The table lists Young's modulus, formation energy, elastic constant C11 and density for 7 crystals of space group I-4, calculated with r2SCAN in VASP.

| crystal | Young's modulus (GPa) | formation energy (eV/atom) | C11 (GPa) | density (g/cm³) |
|---|---|---|---|---|
| Be2SiSnSb4 | 94 | 0.017 | 95.07 | 5.11 |
| MgHgGe2As4 | 78 | -0.185 | 91.24 | 5.57 |
| MgHgSn2As4 | 65 | -0.233 | 76.18 | 5.64 |
| Be2SiSnAs4 | 129 | -0.264 | 128.01 | 4.68 |
| AlGa4As5 | 116 | -0.492 | 127.11 | 4.96 |
| AlCuHg2Se4 | 56 | -0.503 | 77.25 | 6.63 |
| BeTeO4 | 43 | -1.534 | 57.20 | 3.75 |

For the Young's modulus, the two ends of the table are BeTeO4 at 43 GPa and Be2SiSnAs4 at 129 GPa. In most pairs, the crystal with the higher Young's modulus also has the higher elastic constant C11.

MgHgSn2As4 and AlCuHg2Se4 go against this. The Young's modulus is 65 GPa for MgHgSn2As4 and 56 GPa for AlCuHg2Se4, while the elastic constant C11 is 76.18 GPa for MgHgSn2As4 and 77.25 GPa for AlCuHg2Se4, so MgHgSn2As4 has the lower elastic constant C11 despite its higher Young's modulus. For the 4 crystals that contain arsenic, the mean Young's modulus is 97 GPa. For all other crystals it is 64 GPa.